The values in the table were obtained from PBE calculations in CP2K 2026.2 and cover the formation energies of 12 crystals of space group Pmma. No calculation was needed for the mean atomic mass, which followed from the formula.

```
crystal    formation energy (eV/atom)  mean atomic mass (u)
HfNiSi2                         -0.49                  73.3
TiPd                            -0.54                  77.1
PdPt3SiGe                       -0.33                 132.1
IrMo                            -0.32                 144.1
Al4CdCo                         -0.16                  46.5
ZrTiCu2                         -0.08                  66.5
WGe                              0.51                 128.2
HfPdSi2                         -0.53                  85.3
VNiMo2Si2                       -0.35                  59.6
TaNbC2                          -0.57                  74.5
SiGe                             0.02                  50.4
HfPtSi2                         -0.62                 107.4
```

Of the crystals in the table, WGe had the highest formation energy, at 0.51 eV/atom, and HfPtSi2 the lowest formation energy, at -0.62 eV/atom. Within this set, knowing the mean atomic mass of a crystal said little about its formation energy. Along the series HfNiSi2 -0.49 eV/atom, HfPdSi2 -0.53 eV/atom, HfPtSi2 -0.62 eV/atom, in which one element moved down its group while the rest stayed the same, every step lowered the formation energy. The 3 crystals that contain germanium had a mean formation energy of 0.07 eV/atom, against -0.41 eV/atom for the remaining crystals.